## Calculated values: Fermi velocity and density of states near the Fermi level of crystals of two elements

This table gives calculated Fermi velocity and density of states near the Fermi level for 18 crystals of two elements. The calculations used PBEsol and were run in VASP. The crystal structures were relaxed beforehand with PBE. Values of the mean atomic mass come from the chemical formula alone and are not outputs of the calculations.

\begin{tabular}{lrrrr}
\hline
crystal & structure & mean Fermi velocity (×10⁵ m/s) & mean atomic mass (u) & DOS within 0.2 eV of the Fermi level (states/eV per atom) \\
\hline
IrSn & NiAs type & 7.54 & 155.5 & 0.4 \\
WMo & R-3m & 6.61 & 139.9 & 0.8 \\
WMo3 & R-3m & 7.41 & 117.9 & 0.6 \\
TaAl & R-3m & 4.73 & 104.0 & 0.6 \\
NbMo & CsCl type & 8.29 & 94.4 & 0.6 \\
NiRu & P4/mmm & 3.56 & 79.9 & 1.4 \\
FeRu & R-3m & 3.84 & 78.5 & 1.2 \\
NiGe & Pmmn & 5.80 & 65.7 & 0.3 \\
Ti3Nb & I4/mmm & 2.27 & 59.1 & 1.7 \\
FeCo & CsCl type & 3.38 & 57.4 & 0.7 \\
MnFe2 & CdI2 type & 2.66 & 55.5 & 1.3 \\
NbC & P6\_3/mmc & 5.82 & 52.5 & 0.5 \\
Ni2Si & antifluorite & 4.36 & 48.5 & 0.7 \\
Al2Cu & Immm & 10.58 & 39.2 & 0.4 \\
VAl & P4/mmm & 3.54 & 39.0 & 0.7 \\
Al2Ni & Immm & 7.82 & 37.6 & 0.3 \\
VB & Cmcm & 3.88 & 30.9 & 0.3 \\
MgB2 & P6/mmm & 8.41 & 15.3 & 0.2 \\
\hline
\end{tabular}

As a rule, though with some exceptions, the Fermi velocity is lower for crystals whose density of states near the Fermi level is higher. Compared with VB, WMo3 has a higher density of states near the Fermi level (0.6 states/eV per atom versus 0.3 states/eV per atom) but a higher Fermi velocity (7.41 ×10⁵ m/s versus 3.88 ×10⁵ m/s), contrary to the general pattern.